## Values of work function and density of states near the Fermi level for a set of films with (001) faces

Each row of the table is one of 9 films with (001) faces. The work function and density of states near the Fermi level are given for each. The calculations used LDA and were run in Quantum ESPRESSO. Before these calculations, each structure was relaxed with PBE.

```
crystal       crystal structure                     film  work function (eV)  DOS within 0.2 eV of the Fermi level (states/eV per atom)
ZrC(001)              rock salt                    4.7 Å                 3.5                                                       0.11
YScP2(001)                    –   11 Å, Y at the surface                 4.2                                                       0.14
Ta2NbC3(001)             I4/mmm                   20.2 Å                 4.1                                                       0.31
ZrSi(001)                  Cmcm                   13.2 Å                 3.8                                                       0.37
MnO(001)                      –  11 Å, Mn at the surface                 3.5                                                       0.47
WSi2(001)                I4/mmm                   11.8 Å                 4.7                                                       0.53
PtSi(001)                  Pnma                    6.0 Å                 4.9                                                       0.55
Mo(001)                     bcc                    9.5 Å                 4.2                                                       0.97
Fe5Ru2(001)                   –  10 Å, Ru at the surface                 5.0                                                       1.10
```

A rough rule holds in this set. A higher density of states near the Fermi level tends to come with a larger work function. Treat it as a tendency only. Here is a case that breaks the rule. MnO(001) has a density of states near the Fermi level of 0.47 states/eV per atom, YScP2(001) one of 0.14 states/eV per atom. So the density of states near the Fermi level is higher for MnO(001). Its work function is 3.5 eV, though, and that is smaller than 4.2 eV for YScP2(001).